For 6 crystals with the cubic perovskite structure, the table gives the formation energy, volume per atom and density as calculated with optB88-vdW in SIESTA 5.4.2. The formula gives the mean atomic mass directly, independent of the calculations.

```
crystal  formation energy (eV/atom)  mean atomic mass (u)  volume per atom (Å³)  density (g/cm³)
KCuCl3                      -1.3865                    42                 22.91            3.030
SrSnO3                      -2.5284                    51                 14.02            6.024
CaTaO3                      -3.2534                    54                 12.90            6.928
BaSnO3                      -2.5646                    61                 14.83            6.810
SrTaO3                      -3.3813                    63                 13.29            7.910
BaTaO3                      -3.3996                    73                 13.94            8.727
```

Crystals with a higher formation energy mostly have a larger volume per atom as well. CaTaO3 and BaTaO3 break the tendency. The formation energy is higher for CaTaO3 (-3.2534 eV/atom, against -3.3996 eV/atom), while the volume per atom is smaller for CaTaO3 (12.90 Å³, against 13.94 Å³). On average, the volume per atom is 13.38 Å³ for the 3 crystals that contain tantalum and 17.25 Å³ for the others.